## Results: density of states near the Fermi level and work function of films that contain germanium

The values of density of states near the Fermi level and work function shown here for 10 films that contain germanium come from PBE calculations carried out in SIESTA. For the structures, we used geometries relaxed with PBEsol.

```
crystal,crystal structure,film,DOS within 0.2 eV of the Fermi level (states/eV per atom),work function (eV)
Pt2SiGe(100),Pmn2_1,7.3 Å,0.40,4.70
NiPtSiGe(010),Pmc2_1,17.7 Å,0.40,4.50
Pd5PtGe3(010),Amm2,5.8 Å,0.31,4.47
Ni8PtSi2Ge(010),–,"10 Å, Pt at the surface",0.73,4.42
RuMoGe2(100),P2_1,9.8 Å,0.77,4.38
Ta3Si2Ge4(001),C222,20.0 Å,0.55,4.17
MgScGe2(010),Amm2,6.1 Å,0.74,3.63
ZrPtGe2(010),Pmn2_1,18.6 Å,0.43,3.47
LiGe(001),I4_1/amd,17.1 Å,0.20,3.11
Sr2LiGe3(010),Pnnm,5.9 Å,0.17,2.00
```

Across these crystals, the density of states near the Fermi level and the work function do not appear to be related in any obvious way. The density of states near the Fermi level ranges from 0.17 states/eV per atom for Sr2LiGe3(010) up to 0.77 states/eV per atom for RuMoGe2(100).